## Mean nearest-neighbour distance and density of crystals of space group Pm

Using PET-OMat-S in UPET, we obtained the mean nearest-neighbour distance and density of 6 crystals of space group Pm. The table shows them. The mean atomic mass is not a calculated result. It follows from the formula.

| crystal | mean nearest-neighbour distance (Å) | mean atomic mass (u) | density (g/cm³) |
|---|---|---|---|
| AlGa5P6 | 2.38 | 46.79 | 3.72 |
| Cs2LiSbI5Br | 3.08 | 110.89 | 4.00 |
| ZnCd5Se5S | 2.60 | 87.86 | 5.19 |
| TiCoNi2Ge4 | 2.41 | 64.34 | 7.34 |
| Pb6Te2Se3S | 3.10 | 147.28 | 7.82 |
| CoPd | 2.56 | 82.68 | 10.28 |

Pb6Te2Se3S has the largest mean nearest-neighbour distance, 3.10 Å. AlGa5P6 has the smallest mean nearest-neighbour distance, 2.38 Å. Sorted by mean nearest-neighbour distance, the crystals stand in exactly the same order as sorted by mean atomic mass.